## Results for crystals of space group P3m1 that contain arsenic: lattice parameter a and formation energy

What follows is a table of 13 crystals of space group P3m1 that contain arsenic together with their lattice parameter a and formation energy, each value calculated with PET-OMAD-S+D3(BJ) in UPET.

| crystal | a (Å) | formation energy (eV/atom) |
|---|---|---|
| Al2BAs3 | 3.76 | -0.050 |
| GaIn3As4 | 4.17 | -0.137 |
| NaAsTeSe | 4.54 | -0.097 |
| Al3As2P | 3.93 | -0.404 |
| Al5InAs6 | 4.02 | -0.307 |
| Ga3InAs4 | 4.02 | -0.207 |
| B3SbAs2 | 3.45 | 0.154 |
| GaInAs2 | 4.10 | -0.165 |
| Al2InAs3 | 4.07 | -0.262 |
| ScGaAs2 | 4.03 | -0.471 |
| Ga2InAs3 | 4.06 | -0.196 |
| Al2GaAs3 | 3.97 | -0.326 |
| Al3As2N | 3.67 | -0.387 |

Within this set of crystals, the formation energy does not depend on the lattice parameter a in any evident manner.